Results on maximum atomic spin moments for crystals that contain cobalt

The table below lists the maximum atomic spin moments of 14 crystals that contain cobalt, as calculated with LDA (VWN) in FLEUR MaX-R8.1. Before the present calculations, PBEsol had been used to relax the crystal structures. The mean atomic mass is included for reference. It is obtained from the formula and does not depend on the calculations.

```
crystal               max. spin moment of an atom (μB)  mean atomic mass (u)
Mn2Co3Au3 (P-4m2)                                  3.6                   110
Mn2Co2Ni3Pd (Pmm2)                                 3.1                    64
FeCo (CsCl type)                                   2.7                    57
Fe2CoNi (P2/m)                                     2.5                    57
MnCoO3 (R-3)                                       2.4                    32
CoCuPd (P-3m1)                                     1.7                    76
CoCuAg (P3m1)                                      1.6                    77
CoNi (P4/nmm)                                      1.6                    59
Co3NiCu3Ag (P-6m2)                                 1.6                    67
CoNiCu2 (Cm)                                       1.6                    61
NbCo (CsCl type)                                   0.8                    76
MnCoAs4 (P2/m)                                     0.5                    69
TiAlCoRh (Pmmm)                                    0.2                    59
HfCoNiSi2 (P4_2/mmc)                               0.0                    70
```

The values of mean atomic mass and maximum atomic spin moment do not appear to be related in any systematic way here.